**Results for films with (010) faces: density of states near the Fermi level and surface energy**

Computed values of the density of states near the Fermi level and surface energy are given for 12 films with (010) faces. We used LDA within SIESTA.

| crystal | crystal structure | film | DOS within 0.2 eV of the Fermi level (states/eV per atom) | surface energy (J/m²) |
|---|---|---|---|---|
| TiVO4(010) | Cmmm | 9.7 Å | 0.366 | 0.838 |
| NiPtSiGe(010) | Pmc2_1 | 11.8 Å | 0.474 | 2.219 |
| NiPtSi2(010) | Pmc2_1 | 11.5 Å | 0.476 | 2.595 |
| NiPtGe2(010) | P2_1/m | 3.6 Å | 0.524 | 1.478 |
| TiNiGe2(010) | Pmn2_1 | 11.5 Å | 0.539 | 1.492 |
| Ta2VCN2(010) | Amm2 | 8.9 Å | 0.748 | 4.125 |
| IrWO4(010) | Cmmm | 6.7 Å | 0.824 | 1.612 |
| TaV2W3(010) | Cmmm | 6.7 Å | 1.001 | 3.475 |
| FeNiPd(010) | Imm2 | 7.0 Å | 1.144 | 2.918 |
| TiNbMo2(010) | Imm2 | 4.4 Å | 1.263 | 2.868 |
| FeCoNi(010) | Imm2 | 8.7 Å | 1.281 | 3.382 |
| VNi2(010) | Immm | 5.3 Å | 1.698 | 3.754 |

Ta2VCN2(010) has the highest surface energy in the table, at 4.125 J/m². TiVO4(010) has the lowest, at 0.838 J/m². Crystals with a higher surface energy tend to have a higher density of states near the Fermi level. The trend is not strict. Ta2VCN2(010) and TiNbMo2(010) form an exception. Ta2VCN2(010) leads in surface energy, with 4.125 J/m² against 2.868 J/m². Its density of states near the Fermi level is lower nonetheless, with 0.748 states/eV per atom against 1.263 states/eV per atom. NiPtSiGe(010) and NiPtGe2(010) form one more exception. The higher surface energy belongs to NiPtSiGe(010) (2.219 J/m², compared with 1.478 J/m² for NiPtGe2(010)). The density of states near the Fermi level of NiPtSiGe(010), at 0.474 states/eV per atom, is lower than the 0.524 states/eV per atom found for NiPtGe2(010). The 3 crystals that contain germanium have a mean surface energy of 1.730 J/m². The remaining crystals average 2.841 J/m².